A table of 9 crystals of space group P3m1 is given below, with the elastic constant C44, mean nearest-neighbour distance and Debye temperature of each. These quantities were computed with PET-OMat-S, and UPET 0.3.1 was used for the calculations.

```
crystal     C44 (GPa)  mean nearest-neighbour distance (Å)  elastic Debye temperature (K)
Co2NiSiGe        66.0                               2.3508                          435.6
Cu2RhIr          67.8                               2.6052                          368.4
Ni2AgIr3         53.5                               2.5889                          323.3
Ga3SbAs2         30.0                               2.5208                          282.4
TaGe2B           31.1                               2.2855                          269.6
MgCd5Se4S2       14.3                               2.6150                          201.9
Cd4TeSe2S        13.6                               2.6692                          184.3
InSbAsN          19.4                               2.3693                          166.3
YAuSe2           12.3                               2.7044                          136.0
```

It can be seen that Debye temperature and elastic constant C44 mostly rise together: the crystals with a higher Debye temperature usually have a higher elastic constant C44. The trend does not hold everywhere. Compared with Cu2RhIr, Co2NiSiGe has a higher Debye temperature (435.6 K against 368.4 K), but its elastic constant C44 is lower (66.0 GPa against 67.8 GPa).